The table below lists the shear modulus and volume per atom of 18 crystals of space group P-3m1, all calculated with SevenNet-l3i5 in SevenNet.

| crystal | shear modulus (GPa) | volume per atom (Å³) |
|---|---|---|
| Al2SnPbO6 | 41.6 | 12.49 |
| Co2NiPdSn4 | 22.7 | 18.15 |
| ScAlCu2O4 | 50.6 | 11.62 |
| Hf8Al4CN3 | 62.5 | 16.30 |
| Ti3Mo3Si2C4 | 80.8 | 12.06 |
| Nb7CrN8 | 128.8 | 10.88 |
| Ba2SrSn3O9 | 88.5 | 14.42 |
| BaSr2Hf3O9 | 95.2 | 14.41 |
| TaNbC2 | 131.6 | 11.98 |
| Cu2HgSiO4 | 18.7 | 12.51 |
| MnNiBi2 | 27.3 | 21.62 |
| LaAl2Pb2 | 15.2 | 28.88 |
| Hf2NbO6 | 96.4 | 10.84 |
| Ba3TiNb2O9 | 79.2 | 13.96 |
| Ta3Mo3Si2C4 | 70.9 | 12.66 |
| Ta7CrN8 | 139.4 | 10.74 |
| YSc2N3 | 121.3 | 12.61 |
| In3Te2S | 15.9 | 28.04 |

As a general trend, a crystal with a higher shear modulus tends to have a smaller volume per atom. One case running against this is Ba2SrSn3O9, whose shear modulus (88.5 GPa) exceeds that of Al2SnPbO6 (41.6 GPa) while its volume per atom (14.42 Å³) is larger than that of Al2SnPbO6 (12.49 Å³). The tendency fails too for BaSr2Hf3O9 relative to ScAlCu2O4. The shear modulus of BaSr2Hf3O9 is higher (95.2 GPa and 50.6 GPa respectively), but its volume per atom is larger (14.41 Å³ and 11.62 Å³ respectively).